## Calculated values: c-axis thermal expansion coefficient at 300 K, heat capacity at 300 K and density of crystals that contain gallium

Below, 9 crystals that contain gallium with their c-axis thermal expansion coefficient at 300 K, heat capacity at 300 K and density, each value calculated at the PBEsol level in VASP.

```
crystal,c-axis thermal expansion coefficient at 300 K (×10⁻⁶/K),isobaric heat capacity at 300 K (J/(K·mol of atoms)),density (g/cm³)
Li3Ga2 (R-3m),31.05,22.76,3.635
GaIn2N3 (P-3m1),12.50,21.77,8.206
Ga2AsP (P3m1),5.56,22.66,4.775
GaBP2 (P-4m2),4.76,19.17,3.824
Ga2BAs3 (P3m1),4.69,22.07,5.297
Ga2InP3 (P3m1),4.30,22.20,4.407
GaAlN2 (R3m),3.57,16.55,4.741
Ga2InN3 (P3m1),3.10,18.61,6.454
GaInN2 (P3m1),2.77,18.95,6.587
```

As a rule, heat capacity at 300 K and c-axis thermal expansion coefficient at 300 K go up together here: a higher heat capacity at 300 K mostly comes with a larger c-axis thermal expansion coefficient at 300 K. Ga2InP3 goes against this: its heat capacity at 300 K is higher than that of GaIn2N3 (22.20 J/(K·mol of atoms) against 21.77 J/(K·mol of atoms)), yet its c-axis thermal expansion coefficient at 300 K is smaller (4.30 ×10⁻⁶/K against 12.50 ×10⁻⁶/K).